Let's start with the table. It has 10 gold-doped crystals, and the distance to the site's neighbours and substitution energy for each come from calculations with PBEsol in VASP.

```
crystal     crystal structure                                                                defect  mean distance to neighbours (Å)  substitution energy (eV)
Cu                        fcc                                            Au-doped, cell of 27 atoms                            2.585                    -0.037
CdSnSb2                 I-42d  Au-doped, +0.75% biaxial strain in the (001) plane, cell of 32 atoms                            2.670                     0.256
HfNi5                   F-43m                                            Au-doped, cell of 24 atoms                            2.804                    -0.728
CoNi3Si8                Pm-3m                                            Au-doped, cell of 24 atoms                            2.492                     2.589
Li6ZnCd                  R-3m                                            Au-doped, cell of 32 atoms                            2.891                    -1.280
TiOs                CsCl type                                            Au-doped, cell of 32 atoms                            2.704                     1.541
Ag                        fcc                                            Au-doped, cell of 27 atoms                            2.868                    -0.196
SiC                    P6_3mc                                            Au-doped, cell of 32 atoms                            2.118                     5.825
Co3NiSi4                   R3                                            Au-doped, cell of 32 atoms                            2.618                     2.825
Co3IrSi3Ge                 R3                                            Au-doped, cell of 32 atoms                            2.651                     2.408
```

- There's a tendency here in the other direction. Where the distance to the site's neighbours is larger, the substitution energy is usually lower.
- If you compare Au-doped TiOs with Au-doped Cu, it goes against the trend. Au-doped TiOs has the larger distance to the site's neighbours (2.704 Å against 2.585 Å), and still its substitution energy (1.541 eV) is higher than that of Au-doped Cu (-0.037 eV).
- Averaged over the 4 crystals that contain silicon, the substitution energy is 3.412 eV, while the others come to -0.074 eV.
- The substitution energy spans from -1.280 eV for Au-doped Li6ZnCd up to 5.825 eV for Au-doped SiC.

All defects here carry no charge. Their energies assume that atoms are exchanged with the pure elements.